The following table gives calculated values for the Fermi velocity and density of states near the Fermi level of 7 crystals of three elements. The calculations were carried out in FLEUR with WC. The geometry of each crystal was fixed in advance by a relaxation with PBE.

| crystal | structure | mean Fermi velocity (×10⁵ m/s) | DOS within 0.2 eV of the Fermi level (states/eV per atom) |
|---|---|---|---|
| La2CdSn | Amm2 | 1.8 | 1.33 |
| Sr2LaIn | Heusler | 2.3 | 1.54 |
| Ti2BrN | P-6m2 | 2.5 | 0.64 |
| GeSn2Pb | P3m1 | 4.1 | 0.25 |
| TiCr2Mo | Heusler | 4.2 | 1.01 |
| Al2NiRu | P4/mmm | 5.3 | 0.35 |
| AlCu2Pt | P2/m | 6.4 | 0.35 |

Among these crystals, the density of states near the Fermi level is highest for Sr2LaIn and lowest for GeSn2Pb, with values of 1.54 states/eV per atom and 0.25 states/eV per atom respectively. Broadly speaking, the density of states near the Fermi level decreases as the Fermi velocity increases in this set, so that a higher Fermi velocity generally means a lower density of states near the Fermi level. Not every crystal fits this picture. For Al2NiRu the Fermi velocity is 5.3 ×10⁵ m/s, which is higher than the 4.1 ×10⁵ m/s of GeSn2Pb, but for GeSn2Pb the density of states near the Fermi level is 0.25 states/eV per atom, and that of Al2NiRu, 0.35 states/eV per atom, is higher.